### Calculated effective electron mass and bulk modulus of crystals that contain nitrogen

We calculated the effective electron mass and bulk modulus of 7 crystals that contain nitrogen with r2SCAN+D3(BJ), using the unnamed code. The results are collected in the table.

```
crystal     structure  electron mass (mₑ)  bulk modulus (GPa)
Sc3In2N5       I4/mmm                0.30                 207
AlGaInN3           Cc                0.21                 185
YSc2GaN4       I4/mmm                0.34                 201
YScInN3          P3m1                0.49                 191
Au2C2SN2O          Pm                0.91                  16
AsPN2F4            Cm                0.83                  16
HgH4C3NCl2        P-1                1.85                  13
```

There is a tendency for the bulk modulus to be lower when the effective electron mass is larger. One exception is YSc2GaN4. Its effective electron mass is larger than that of AlGaInN3 (0.34 mₑ against 0.21 mₑ), and still its bulk modulus, at 201 GPa, is higher than that of AlGaInN3, at 185 GPa. The 3 crystals that contain scandium have a mean bulk modulus of 200 GPa. For the others, the mean is 58 GPa.